Defect formation energy and outward shift of the neighbours of point defects in crystals that contain oxygen

Calculations with PET-OMat-S, run in UPET, gave the defect formation energy and outward shift of the neighbours of 8 point defects in crystals that contain oxygen, which are listed in the table.

```
crystal	crystal structure	defect	defect formation energy (eV)	mean outward shift of neighbours (Å)
Ba2LaTaCu2O8	P4/mmm	La-on-Ba antisite, cell of 28 atoms	-1.5	-0.074
Na2Ti2Sb2O	I4/mmm	Na-on-Ti antisite, cell of 35 atoms	1.1	0.143
AlIn3O6	R3	In-on-Al antisite, cell of 40 atoms	3.7	0.177
AlGa3O6	Cm	Al vacancy, cell of 39 atoms	11.9	0.250
SiGeSn2O8	I-4	Si-on-Sn antisite (4-fold site), cell of 24 atoms	-1.0	-0.253
ZrHfCO	R3m	C vacancy, cell of 27 atoms	3.0	0.059
AlGaIn2O6	R3	Ga-on-In antisite (site 1 of 2), cell of 40 atoms	-0.5	-0.112
MgCdSn2O6	R3	Mg vacancy, cell of 39 atoms	8.7	0.132
```

Across the table, the defect formation energy was generally higher for crystals whose outward shift of the neighbours was larger. The La-on-Ba antisite in Ba2LaTaCu2O8 did not follow this tendency. Its outward shift of the neighbours was larger than that of the Si-on-Sn antisite in SiGeSn2O8 (-0.074 Å against -0.253 Å), yet its defect formation energy was lower, at -1.5 eV against -1.0 eV. In this set, the outward shift of the neighbours was largest for the Al vacancy in AlGa3O6, with 0.250 Å, and smallest for the Si-on-Sn antisite in SiGeSn2O8, with -0.253 Å. All defects were treated as neutral. Their energies were taken relative to the pure elements, with which the atoms were exchanged.